## Crystals of space group Cmmm that contain cobalt: volume per atom and lattice parameter c

We calculated volume per atom and lattice parameter c for 8 crystals of space group Cmmm that contain cobalt. The runs used PET-OMAD-S in UPET. Results are in the table.

```
crystal     volume per atom (Å³)  c (Å)
Ti3NbCo12                  11.09   5.01
ScHfCo4Si4                 13.09   5.24
Co2NiSi6                   12.59   5.33
Lu2CoRu5B4                 12.30   5.93
CoNi2RuSi8                 13.28   3.80
Co3NiSi8                   12.56   3.76
ZrHfCo4Si4                 13.06   5.23
ScZrCo4Si4                 13.18   5.25
```

The lattice parameter c ranges from 3.76 Å for Co3NiSi8 to 5.93 Å for Lu2CoRu5B4. Knowing the volume per atom of a crystal in this table does not help predict its lattice parameter c. For crystals that contain nickel (3 of them), the average lattice parameter c is 4.30 Å. For the others it is 5.33 Å. The volume per atom of Co2NiSi6 is 12.59 Å³, close to the 12.56 Å³ of Co3NiSi8. The lattice parameter c is not close: 5.33 Å for Co2NiSi6, 3.76 Å for Co3NiSi8.